## Calculated minimum direct gap and ionisation energy of films that contain carbon

Take 9 films that contain carbon. Their minimum direct gap and ionisation energy, as listed below, were obtained from PBE calculations in VASP.

<table>
<tr><th>crystal</th><th>crystal structure</th><th>film</th><th>minimum direct gap (eV)</th><th>ionisation energy (eV)</th></tr>
<tr><td>K2Ge2CS(11-20)</td><td>P3m1</td><td>7.0 Å</td><td>0.4</td><td>1.7</td></tr>
<tr><td>MgC2(001)</td><td>I4/mmm</td><td>5.6 Å</td><td>3.4</td><td>6.8</td></tr>
<tr><td>Al4SiC2(11-20)</td><td>–</td><td>7 Å, Si at the surface</td><td>0.6</td><td>4.1</td></tr>
<tr><td>Si2GeC(11-20)</td><td>R3m</td><td>3.6 Å</td><td>1.1</td><td>5.0</td></tr>
<tr><td>Cs2PdC2(11-20)</td><td>P-3m1</td><td>5.7 Å</td><td>1.2</td><td>1.5</td></tr>
<tr><td>SiC(110)</td><td>zinc blende</td><td>9.2 Å, H-capped</td><td>2.0</td><td>5.1</td></tr>
<tr><td>KCaCO3F(11-20)</td><td>P-6m2</td><td>10.3 Å</td><td>4.0</td><td>5.7</td></tr>
<tr><td>Rb4AuIrC4(11-20)</td><td>P-3m1</td><td>5.5 Å</td><td>0.3</td><td>1.1</td></tr>
<tr><td>SnC(110)</td><td>zinc blende</td><td>7.2 Å, H-capped</td><td>2.0</td><td>4.6</td></tr>
</table>

- The ionisation energy and the minimum direct gap tend to move together. A higher ionisation energy usually comes with a larger minimum direct gap. There can be exceptions.
- Al4SiC2(11-20) and Cs2PdC2(11-20) break the pattern. The ionisation energy of Al4SiC2(11-20) is higher: 4.1 eV against 1.5 eV. But its minimum direct gap is smaller: 0.6 eV against 1.2 eV.
- KCaCO3F(11-20) has the largest minimum direct gap here, 4.0 eV. Rb4AuIrC4(11-20) has the smallest, 0.3 eV.